Mean nearest-neighbour distance, layer spacing, band gap and interlayer binding energy for sheets that contain cadmium

Here we look at 6 sheets that contain cadmium. For each one, the table gives the mean nearest-neighbour distance, layer spacing, band gap and interlayer binding energy, calculated with PBE+D3(BJ) using VASP 6.6.1.

```
crystal,form,mean nearest-neighbour distance (Å),layer spacing (Å),band gap (eV),binding energy of the two layers (J/m²)
Cd2AsBr,"parallel, Cd over Cd",2.647,6.8668,0.00,0.28
CdF2,"turned 180°, F over Cd",2.283,3.8702,3.24,0.30
Cd2PCl,"turned 180°, Cd over Cl",2.547,6.9265,0.00,0.27
CdCl2,"turned 180°, Cl over Cl",2.657,6.5468,3.80,0.12
CdI2,"parallel, I over a deeper I",3.003,6.8624,2.34,0.21
Sc2CdSe4,"turned 180°, Se over Sc",2.554,12.9550,1.08,0.30
```

Crystals with a larger band gap mostly have a smaller layer spacing. Sc2CdSe4 and Cd2AsBr go against this. With 1.08 eV, Sc2CdSe4 has the larger band gap (for Cd2AsBr it is 0.00 eV), but the layer spacing of Sc2CdSe4, 12.9550 Å, is larger than that of Cd2AsBr, 6.8668 Å.